Table of density and maximum zone-centre phonon frequency without LO shift for crystals of space group P3m1

The values below were calculated, not measured. They cover density and maximum zone-centre phonon frequency without LO shift for 12 crystals of space group P3m1 and were obtained with PET-OMAD-S in UPET.

| crystal | density (g/cm³) | max. phonon at Γ, no LO shift (cm⁻¹) |
|---|---|---|
| Y3Al2BN6 | 4.28 | 1204.9 |
| NbSi7Ge4C4 | 4.46 | 836.5 |
| NbMoCN | 8.54 | 703.8 |
| Al4Ga2Sb5N | 4.65 | 700.0 |
| ZrPbBiN | 8.99 | 597.9 |
| GePb5C4 | 9.35 | 530.8 |
| TaNbSi | 9.68 | 456.9 |
| MgSiAs2 | 3.51 | 428.4 |
| TiTaSi | 8.75 | 379.9 |
| Mg2ZnAsP | 3.87 | 339.4 |
| Zn2Hg2TeS3 | 6.53 | 317.3 |
| Cd4Sn2Te3Se3 | 5.34 | 181.0 |

Sorting by maximum zone-centre phonon frequency without LO shift gave no clear order in density. Although NbMoCN and Al4Ga2Sb5N were close in maximum zone-centre phonon frequency without LO shift (703.8 cm⁻¹, 700.0 cm⁻¹), their density was not: 8.54 g/cm³ for NbMoCN, 4.65 g/cm³ for Al4Ga2Sb5N.